The table below contains 12 films with (010) faces, together with their ionisation energy, electron affinity and minimum direct gap as calculated in SIESTA 5.4.2 with vdW-DF-C09. All calculations use crystal structures that had previously been relaxed with PBEsol.

```
crystal          crystal structure    film  ionisation energy (eV)  electron affinity (eV)  minimum direct gap (eV)
V2CdO6(010)                   C2/m   5.3 Å                     7.0                   4.891                      2.2
TaNbO5(010)                     Cm   7.7 Å                     6.3                   4.031                      2.8
LiHC2O2(010)                   P-1  14.1 Å                     6.2                   3.268                      3.0
KCSN(010)                     Pbcm  16.4 Å                     5.8                   1.674                      4.2
Li3Al2GaO6(010)               C2/m   4.3 Å                     5.5                   3.104                      2.4
Ta2O5(010)                    Pmmn   6.5 Å                     5.4                   3.654                      2.9
AlB3PN3(010)                    Cm   5.6 Å                     5.4                   3.738                      1.7
Li4TaAlO6(010)                Amm2  15.5 Å                     5.2                   2.030                      3.4
AlInCu2O4(010)                C2/m   6.1 Å                     5.0                   4.422                      0.5
GaIn2As3(010)                   Cc  12.6 Å                     4.9                   4.164                      0.8
GaIn2AsP2(010)                Imm2  18.4 Å                     4.9                   3.992                      0.9
Bi4PClO4(010)                 C2/m   7.7 Å                     4.5                   3.471                      1.0
```

- The minimum direct gap ranges from 0.5 eV for AlInCu2O4(010) to 4.2 eV for KCSN(010).
- In most cases, the crystals with a larger electron affinity are those with a smaller minimum direct gap.
- One exception concerns TaNbO5(010) and Bi4PClO4(010). The electron affinity is larger for TaNbO5(010) (4.031 eV) than for Bi4PClO4(010) (3.471 eV), while the minimum direct gap of TaNbO5(010), at 2.8 eV, is larger than that of Bi4PClO4(010), at 1.0 eV.
- The tendency is also not followed by V2CdO6(010) relative to GaIn2AsP2(010). At 4.891 eV, the electron affinity of V2CdO6(010) is larger than that of GaIn2AsP2(010) (3.992 eV), whereas the minimum direct gap of V2CdO6(010), at 2.2 eV, is larger than that of GaIn2AsP2(010), at 0.9 eV.
- For TaNbO5(010) and GaIn2AsP2(010), the electron affinity is nearly equal (4.031 eV and 3.992 eV), while the minimum direct gap differs markedly (2.8 eV and 0.9 eV).
- Separating the 3 crystals that contain indium from the rest gives a mean minimum direct gap of 0.7 eV for the former and 2.6 eV for the latter.